## Transverse speed of sound and Poisson's ratio for a set of crystals that contain arsenic

The table lists the transverse speed of sound and Poisson's ratio of 6 crystals that contain arsenic, calculated with PBEsol in the unnamed code.

| crystal | structure | transverse speed of sound (km/s) | Poisson's ratio |
|---|---|---|---|
| FeAsI | Pmn2_1 | 2.99 | 0.21 |
| NiPt3As8 | R-3 | 2.93 | 0.26 |
| TaNbMo2As8 | Pm | 3.27 | 0.24 |
| Mo3AsP2 | P-62c | 4.04 | 0.26 |
| Zn2AsH | P4/mmm | 2.09 | 0.36 |
| Al2SbAs | Pmm2 | 2.87 | 0.27 |

In most cases, a crystal whose Poisson's ratio is higher has a lower transverse speed of sound. Mo3AsP2 and FeAsI run against this tendency. Mo3AsP2 has the higher Poisson's ratio, 0.26 against 0.21, but its transverse speed of sound, 4.04 km/s, is higher than the 2.99 km/s of FeAsI. Highest value of transverse speed of sound: Mo3AsP2, 4.04 km/s. Lowest value: Zn2AsH, 2.09 km/s.